The table lists 18 films that contain phosphorus with their band gap, ionisation energy and electron affinity, all calculated with PBEsol+D3(BJ) in GPAW. All structures used here come from an earlier relaxation with PBEsol.

```
crystal              crystal structure                     film  band gap (eV)  ionisation energy (eV)  electron affinity (eV)
AlIn2SbP2(100)                    Imm2                    6.3 Å            0.2                    4.86                     4.7
Al7As5P2(110)                        –   14 Å, P at the surface            0.7                    5.41                     4.7
Ga3Sb2P(10-10)                       –   11 Å, P at the surface            0.4                    4.91                     4.5
Al2GaAsP2(11-20)                  P3m1                    7.8 Å            1.2                    5.41                     4.2
AlGa2P3(100)                     I-4m2                    7.7 Å            1.2                    5.46                     4.2
In20As3P15N2(11-20)                  –   10 Å, N at the surface            0.8                    5.05                     4.2
AlGaSbP(11-20)                    P3m1                   16.4 Å            0.4                    4.60                     4.2
Ga2InAsP2(010)                    Imm2                    8.0 Å            0.8                    4.97                     4.2
In4AsP3(11-20)                       –  10 Å, As at the surface            1.0                    5.05                     4.1
GaIn4P5(100)                      Imm2                    8.2 Å            1.2                    5.27                     4.0
Ga4Sb2AsP(11-20)                     –    8 Å, P at the surface            0.8                    4.75                     3.9
AgBiPI(11-20)                      R3m                    4.1 Å            0.7                    4.48                     3.8
Ga2AsP(11-20)                     P3m1                    7.8 Å            1.6                    5.33                     3.8
GaInP2(11-20)                     P3m1                    4.0 Å            1.9                    5.60                     3.7
In3SbAsP(010)                     Imm2                    4.4 Å            1.0                    4.72                     3.7
In2PN(11-20)                      P3m1                    3.8 Å            1.8                    5.28                     3.5
Al2PN(11-20)                       R3m                    3.4 Å            2.7                    5.93                     3.3
LiZnP(110)                           –   8 Å, Li at the surface            1.3                    4.05                     2.8
```

The band gap and the electron affinity tend to run against each other. A larger band gap usually comes with a smaller electron affinity. Al2GaAsP2(11-20) and AgBiPI(11-20) go the other way. Although the band gap of Al2GaAsP2(11-20) is larger (1.2 eV versus 0.7 eV), its electron affinity of 4.2 eV is larger than the 3.8 eV found for AgBiPI(11-20).